## The effective hole mass and band gap of crystals that contain lanthanum

For 10 crystals that contain lanthanum we have calculated the effective hole mass and band gap with r2SCAN, using VASP 6.6.1, and the results are collected in the following table. Before these calculations were made, the crystal structures had been relaxed with a different method, PBEsol. We should add that the mean atomic mass does not come from the calculations, since it is fixed by the chemical formula alone.

```json
[
  {"crystal": "LiLaW2Se8", "structure": "I-4", "hole mass (mₑ)": 1.0, "band gap (eV)": 0.6, "mean atomic mass (u)": 95.44},
  {"crystal": "LaNbO4", "structure": "P-4m2", "hole mass (mₑ)": 8.1, "band gap (eV)": 1.7, "mean atomic mass (u)": 49.30},
  {"crystal": "LaLu2YO6", "structure": "P4/mmm", "hole mass (mₑ)": 0.7, "band gap (eV)": 2.5, "mean atomic mass (u)": 67.38},
  {"crystal": "NaLaMoO5", "structure": "P4/nmm", "hole mass (mₑ)": 2.2, "band gap (eV)": 3.3, "mean atomic mass (u)": 42.23},
  {"crystal": "LaScTaNbO8", "structure": "Cm", "hole mass (mₑ)": 3.9, "band gap (eV)": 3.6, "mean atomic mass (u)": 48.81},
  {"crystal": "LaLu2YO6", "structure": "Pm", "hole mass (mₑ)": 1.1, "band gap (eV)": 4.3, "mean atomic mass (u)": 67.38},
  {"crystal": "LaLuO3", "structure": "P3m1", "hole mass (mₑ)": 1.2, "band gap (eV)": 4.6, "mean atomic mass (u)": 72.38},
  {"crystal": "LaY3O6", "structure": "R3", "hole mass (mₑ)": 1.8, "band gap (eV)": 4.8, "mean atomic mass (u)": 50.16},
  {"crystal": "La3Lu4YO12", "structure": "Pm", "hole mass (mₑ)": 1.2, "band gap (eV)": 4.9, "mean atomic mass (u)": 69.88},
  {"crystal": "LaLu4Y3O12", "structure": "Pm", "hole mass (mₑ)": 1.1, "band gap (eV)": 5.0, "mean atomic mass (u)": 64.87}
]
```

We can see a general tendency here: where the mean atomic mass is higher, the effective hole mass is mostly smaller. Looking closely, LaLuO3 and LaLu2YO6 (P4/mmm) do not fit the pattern. The mean atomic mass is 72.38 u for LaLuO3 and 67.38 u for LaLu2YO6 (P4/mmm), while the effective hole mass is 1.2 mₑ for LaLuO3 and 0.7 mₑ for LaLu2YO6 (P4/mmm), so the effective hole mass of LaLuO3 is larger.